Summary: ionisation energy, electron affinity and minimum direct gap of films that contain zinc

Using VASP with PBE+D3, I calculated the ionisation energy, electron affinity and minimum direct gap of 10 films that contain zinc, and these are the values. The calculations start from structures previously relaxed with PBEsol.

| crystal | crystal structure | film | ionisation energy (eV) | electron affinity (eV) | minimum direct gap (eV) |
|---|---|---|---|---|---|
| MgZnO2(11-20) | P3m1 | 9.8 Å | 5.690 | 3.580 | 2.11 |
| ZnS(10-10) | wurtzite | 6.6 Å | 5.924 | 3.479 | 2.45 |
| Zn3CdO4(11-20) | P3m1 | 8.2 Å | 5.847 | 4.848 | 1.00 |
| HgZnTe2(11-20) | R3m | 8.9 Å | 5.039 | 3.911 | 1.13 |
| Zn2CdHgS4(010) | Cm | 5.9 Å | 6.004 | 3.957 | 2.05 |
| ZnSnTeC(11-20) | R3m | 7.6 Å | 4.778 | 4.313 | 0.67 |
| Zn2CdTe2Se(11-20) | P3m1 | 8.5 Å | 5.345 | 3.694 | 1.65 |
| ZnGeN2(11-20) | R3m | 9.5 Å | 5.313 | 5.012 | 0.31 |
| Zn2NCl(010) | Pna2_1 | 10.9 Å | 6.230 | 4.047 | 2.33 |
| MgZnHgTe3(11-20) | P3m1 | 4.5 Å | 5.364 | 3.303 | 2.06 |

At the top of the range in ionisation energy is Zn2NCl(010) with 6.230 eV, at the bottom ZnSnTeC(11-20) with 4.778 eV. Crystals with a higher ionisation energy mostly have a larger minimum direct gap as well. Zn3CdO4(11-20) and Zn2CdTe2Se(11-20) go against this. Zn3CdO4(11-20) has the higher ionisation energy of the two (5.847 eV against 5.345 eV), but its minimum direct gap of 1.00 eV is smaller than the 1.65 eV of Zn2CdTe2Se(11-20). The mean ionisation energy is 5.131 eV for the 4 crystals that contain tellurium and 5.835 eV for the remaining ones.